## Calculated lattice parameter a, formation energy and density for crystals of space group P-31m that contain oxygen

The table lists 10 crystals of space group P-31m that contain oxygen with their lattice parameter a, formation energy and density. All values were calculated with SevenNet-0 in SevenNet.

```
crystal      a (Å)  formation energy (eV/atom)  density (g/cm³)
Na5Pb2O6    6.0802                      -1.178            5.002
Li6TaNb2O6  5.0803                      -1.766            6.005
ThZr2O6     5.5270                      -3.468            6.442
SrBi2O6     5.6428                      -1.417            6.677
ThSn2O6     5.4215                      -2.379            7.298
Sn6O        5.8770                      -0.201            7.397
Cu5Pb2O6    5.8636                      -0.631            7.594
Ag5Pb2O6    6.0612                      -0.512            8.396
ThHf2O6     5.4504                      -3.630            8.875
Au5Pb2O6    6.1713                      -0.339           11.557
```

At the top of the range lies Au5Pb2O6, with a lattice parameter a of 6.1713 Å. At the bottom lies Li6TaNb2O6, with 5.0803 Å. A trend is visible. Crystals with a higher formation energy mostly show a larger lattice parameter a. Not every pair follows this. Li6TaNb2O6 has a formation energy of -1.766 eV/atom, and ThZr2O6 one of -3.468 eV/atom. The lattice parameter a of Li6TaNb2O6 is smaller, however, at 5.0803 Å compared with 5.5270 Å. Another exception appears when Sn6O is compared with Na5Pb2O6. Sn6O has a higher formation energy (-0.201 eV/atom against -1.178 eV/atom). Its lattice parameter a is still smaller (5.8770 Å against 6.0802 Å). The 4 crystals that contain lead have a mean lattice parameter a of 6.0441 Å. For the others, the mean is 5.4998 Å.